The following table covers 9 crystals of space group P6_3/mmc that contain silicon. Their elastic constant C44, transverse speed of sound and maximum zone-centre phonon frequency without LO shift are not measured values but results of PBEsol calculations that I carried out with VASP 6.6.1.

| crystal | C44 (GPa) | transverse speed of sound (km/s) | max. phonon at Γ, no LO shift (cm⁻¹) |
|---|---|---|---|
| LaZnSi | 64 | 3.2 | 332.0 |
| HfTiSi | 88 | 3.1 | 350.0 |
| Nb2SiS | 151 | 3.3 | 400.3 |
| LiLaSi | 48 | 3.2 | 429.8 |
| Nb2SiAs | 153 | 3.5 | 433.5 |
| ZrBeSi | 144 | 5.0 | 674.2 |
| HfBeSi | 148 | 3.8 | 692.4 |
| TiBeSi | 129 | 5.4 | 706.1 |
| TaBeSi | 138 | 3.6 | 725.3 |

The table shows a general trend of higher transverse speeds of sound in crystals with higher maximum zone-centre phonon frequencies without LO shift. The tendency does not hold for TaBeSi and ZrBeSi. The maximum zone-centre phonon frequency without LO shift is 725.3 cm⁻¹ for TaBeSi and 674.2 cm⁻¹ for ZrBeSi, so it is higher for TaBeSi, whereas the transverse speed of sound of TaBeSi (3.6 km/s) is lower than that of ZrBeSi (5.0 km/s).